# Crystals that contain oxygen: density of states near the Fermi level and Fermi velocity

For 15 crystals that contain oxygen, the table gives the density of states near the Fermi level and Fermi velocity as calculated with PBEsol in GPAW 26.7.0. Mean atomic mass is fixed by the formula and is not a result of the calculations.

```
crystal           DOS within 0.2 eV of the Fermi level (states/eV per atom)  mean atomic mass (u)  mean Fermi velocity (×10⁵ m/s)
NbO2 (fluorite)                                                       1.155                    42                           1.939
Fe2SO (R-3m)                                                          1.065                    40                           2.274
Ni2SO (P3m1)                                                          1.025                    41                           2.861
IrTeO (P3m1)                                                          1.006                   112                           2.461
CuHgO2 (P3m1)                                                         0.787                    74                           1.929
VO2 (fluorite)                                                        0.661                    28                           1.470
Ag2O (CdI2 type)                                                      0.625                    77                           3.934
Sn2NO (R-3m)                                                          0.448                    67                           6.530
InAuO2 (P3m1)                                                         0.401                    86                           2.712
InAgSO (P3m1)                                                         0.398                    68                           2.974
Zr2NO (R-3m)                                                          0.386                    53                           7.165
CuPbO2 (P4/mmm)                                                       0.355                    76                           4.525
HfTeO (P3m1)                                                          0.347                   107                           3.291
Ti2SiO (Cmmm)                                                         0.344                    35                           3.495
CuAsO2 (P4mm)                                                         0.273                    43                           5.878
```

Fermi velocity and density of states near the Fermi level mostly run opposite: a higher Fermi velocity usually comes with a lower density of states near the Fermi level. Sn2NO and HfTeO are an exception. With 6.530 ×10⁵ m/s against 3.291 ×10⁵ m/s, Sn2NO has the higher Fermi velocity, yet its density of states near the Fermi level of 0.448 states/eV per atom is higher than the 0.347 states/eV per atom of HfTeO. Compare NbO2 and CuHgO2: nearly equal Fermi velocity (1.939 ×10⁵ m/s, 1.929 ×10⁵ m/s), clearly different density of states near the Fermi level (1.155 states/eV per atom, 0.787 states/eV per atom). Zr2NO tops the table in Fermi velocity with 7.165 ×10⁵ m/s, while VO2 is at the bottom with 1.470 ×10⁵ m/s.